We calculate the work function and density of states near the Fermi level of 7 films that contain sulfur with PBEsol, using SIESTA, and collect the results in the table below. You start from structures that were already relaxed with r2SCAN.

```
crystal       crystal structure    film  work function (eV)  DOS within 0.2 eV of the Fermi level (states/eV per atom)
Sc6As2S(010)               C2/m   3.7 Å               2.063                                                        1.4
V5S4(101)                  I4/m   8.8 Å               3.408                                                        0.8
NbS(11-20)            NiAs type   9.8 Å               3.867                                                        0.8
TlNi2S2(101)             I4/mmm  10.7 Å               4.648                                                        0.9
Cu2GeS3(010)               Imm2  16.5 Å               4.795                                                        0.1
NiS(11-20)                  R3m   4.7 Å               5.087                                                        0.8
Pd4S(100)               P-42_1c   5.1 Å               5.175                                                        1.1
```

If you sort by work function, the densities of states near the Fermi level come out with no clear pattern. Sc6As2S(010) has the highest density of states near the Fermi level in the table, 1.4 states/eV per atom, and Cu2GeS3(010) has the lowest, 0.1 states/eV per atom.